## Table of elastic constant C11, elastic constant C44 and bulk modulus for crystals of space group P4/mmm

The table lists the elastic constant C11, elastic constant C44 and bulk modulus of 8 crystals of space group P4/mmm, calculated with PBEsol in Quantum ESPRESSO.

```
crystal  C11 (GPa)  C44 (GPa)  bulk modulus (GPa)
TiRu6W      440.93        183               302.6
NiRu        440.43        199               289.2
TaNbMo2     415.00         72               242.6
TiNbAsC     352.64         66               194.6
Mg3ZnO4     322.74        126               164.3
NaPbO2      163.26         50               103.5
YScAs2      155.24         39                86.0
YHF2        217.11          8                60.1
```

TiRu6W has the highest bulk modulus, 302.6 GPa, while YHF2 has the lowest, 60.1 GPa. A higher elastic constant C11 is, as a rule, accompanied by a higher bulk modulus. Compare YHF2 and NaPbO2: the elastic constant C11 is 217.11 GPa for YHF2 and 163.26 GPa for NaPbO2, while the bulk modulus is 60.1 GPa and 103.5 GPa. So the crystal with the higher elastic constant C11 here has the lower bulk modulus.